## Crystals of space group I4/mmm: electron–phonon coupling constant, basal-plane phonon-limited resistivity at 300 K and density

The following table gives the electron–phonon coupling constant, basal-plane phonon-limited resistivity at 300 K and density for 12 crystals of space group I4/mmm. Every entry is the result of a PBEsol calculation performed with the unnamed plane-wave code.

| crystal | electron–phonon coupling λ | basal-plane phonon-limited resistivity at 300 K (μΩ cm) | density (g/cm³) |
|---|---|---|---|
| Ta2CuIr | 0.62 | 23.2 | 17.0 |
| BaNi2P2 | 0.61 | 24.8 | 6.0 |
| Hf4CN3 | 0.54 | 10.5 | 13.7 |
| CaPd2Si2 | 0.43 | 20.7 | 6.0 |
| HfAu2 | 0.40 | 47.6 | 17.7 |
| V2Ga | 0.39 | 20.6 | 7.1 |
| CuPt2 | 0.35 | 9.6 | 18.1 |
| YOs2Si2 | 0.33 | 18.3 | 10.6 |
| AgPd3 | 0.33 | 11.4 | 11.8 |
| Cu3Si | 0.24 | 5.3 | 7.9 |
| CaCo2Ge2 | 0.17 | 17.7 | 6.4 |
| Zr2HfC3 | 0.16 | 17.3 | 8.7 |

I have separated the 3 crystals that contain copper from the rest. Their mean density is 14.3 g/cm³, against 9.8 g/cm³ for the others. For these crystals, basal-plane phonon-limited resistivity at 300 K and density seem to vary independently of one another.